The table below lists the formation energy and effective hole mass of 15 crystals that contain tellurium, all calculated with PBE in VASP 6.6.1.

| crystal | formation energy (eV/atom) | hole mass (mₑ) |
|---|---|---|
| OsTeSe (Pmn2_1) | -0.1013 | 0.83 |
| Rb2Pd3Te4 (Fddd) | -0.6475 | 0.75 |
| Y2MgTe4 (P-6m2) | -1.0210 | 0.72 |
| CdHg5Te6 (C2) | -0.1451 | 0.59 |
| Mg4TeSe2S (P3m1) | -1.1752 | 0.50 |
| GaInTeS (C2) | -0.3442 | 0.42 |
| Sr4TeSe3 (Pm-3m) | -1.9554 | 0.39 |
| Sc3BiTe4Se2 (Pm) | -1.0500 | 0.37 |
| Mg2ZnTe2S (P3m1) | -0.7536 | 0.37 |
| Zn8Te3Se4S (P3m1) | -0.5873 | 0.25 |
| Mg5HgTe4Se2 (P3m1) | -0.8565 | 0.25 |
| Zn3CdTe4 (P3m1) | -0.4421 | 0.22 |
| GePb4Te2Se3 (Cm) | -0.4122 | 0.21 |
| Zn7Te5Se2 (R3m) | -0.5123 | 0.21 |
| Pb5Te3SeS (I4mm) | -0.4369 | 0.15 |

There is no obvious tendency linking effective hole mass and formation energy among these crystals. Reading down the formation energy column, OsTeSe has the highest value at -0.1013 eV/atom, and Sr4TeSe3 has the lowest at -1.9554 eV/atom.